Calculated values of minimum direct gaps for 9 crystals of space group P6_3/mmc follow. Method: HSE06. Program: VASP. All structures had been relaxed with r2SCAN prior to the calculations. Mean atomic mass: from the formula, not computed.

```
crystal  minimum direct gap (eV)  mean atomic mass (u)
K3Sb                       0.995                 59.76
Na3Sb                      1.027                 47.68
LiTaS2                     1.249                 63.00
Ba3SbN                     1.520                109.55
MoN2                       1.603                 41.32
Si                         1.736                 28.09
Li3Sb                      2.506                 35.65
LiO                        4.382                 11.47
LiGaO2                     4.551                 27.17
```

Range of the minimum direct gap: from 0.995 eV for K3Sb to 4.551 eV for LiGaO2. A larger minimum direct gap mostly goes with a lower mean atomic mass in this table. Compare Ba3SbN and K3Sb: minimum direct gap 1.520 eV against 0.995 eV, mean atomic mass 109.55 u against 59.76 u. Despite the larger minimum direct gap, Ba3SbN has the higher mean atomic mass.